This table brings together 15 crystals that contain cadmium and their minimum direct gap and mean nearest-neighbour distance. The numbers come from PBE+D3 calculations run in VASP 6.6.1. The mean atomic mass is not a result of the calculations. It follows directly from the formula.

```
crystal	structure	minimum direct gap (eV)	mean nearest-neighbour distance (Å)	mean atomic mass (u)
Mg3Cd3Se5S	P3m1	1.205	2.56	69.76
Cd2TeS	P-4m2	0.516	2.64	96.12
CdTe	wurtzite	0.728	2.83	120.00
Zn3CdTe2S2	P-4m2	0.898	2.49	78.48
MgCdSn2O6	R3	1.768	2.08	47.01
Cd3Sn3Se5S	P3m1	1.008	2.70	93.36
CdS	wurtzite	1.189	2.54	72.23
Cd4Te2SeS	Pmm2	0.495	2.65	101.98
ZnCd3Se4	P-43m	0.699	2.54	89.81
CdCl2	R-3m	3.583	2.66	61.10
CdSe	zinc blende	0.574	2.65	95.69
Sr2CdP2	Ibam	1.008	2.82	69.92
Zn3CdTe4	Amm2	0.929	2.67	102.37
CdF2	fluorite	3.467	2.37	50.14
Be3Cd3Se5S	P3m1	0.962	2.33	65.93
```

As a rule of thumb, the mean atomic mass tends to be lower where the minimum direct gap is larger. There are exceptions. CdTe goes against this: its minimum direct gap is larger than that of Cd2TeS (0.728 eV against 0.516 eV), yet its mean atomic mass is higher (120.00 u against 96.12 u). Looking down the minimum direct gap column, the largest value belongs to CdCl2 (3.583 eV) and the smallest to Cd4Te2SeS (0.495 eV).